A comparison of crystals that contain oxygen by band gaps

I used GPAW with r2SCAN+D3(BJ) to calculate the band gaps for 13 crystals that contain oxygen. The table gives the values I obtained. For the geometry of each crystal I used structures relaxed earlier with PBEsol. The column with the mean atomic mass only depends on the formula, so it is not a calculated result.

| crystal | structure | band gap (eV) | mean atomic mass (u) |
|---|---|---|---|
| AlNO4 | I-4 | 6.67 | 17.5 |
| AlPO4 | I-4 | 6.43 | 20.3 |
| SiO2 | P6_222 | 6.27 | 20.0 |
| AlAsO4 | I-4 | 5.17 | 27.7 |
| SiGeO4 | P6_3 | 5.09 | 27.5 |
| NaLi3C2O6 | C2/m | 4.93 | 13.7 |
| Na2CO3 | C2/m | 4.77 | 17.7 |
| SnSiO4 | P6_3 | 3.76 | 35.1 |
| LaAl2BiO6 | R32 | 3.19 | 49.8 |
| ZnGeO3 | R3c | 2.23 | 37.2 |
| Ga2O3 | Cmcm | 2.06 | 37.5 |
| Ga3InCd2O8 | R-3m | 1.89 | 48.3 |
| Ba2NaBrO6 | Fm-3m | 1.40 | 47.4 |

Crystals with a higher mean atomic mass mostly have a smaller band gap, though this is a tendency and not a strict rule. I noticed at least one case that does not fit. With 20.3 u, the mean atomic mass of AlPO4 is higher than the 13.7 u of NaLi3C2O6, but the band gap of AlPO4 is larger, at 6.43 eV against 4.93 eV.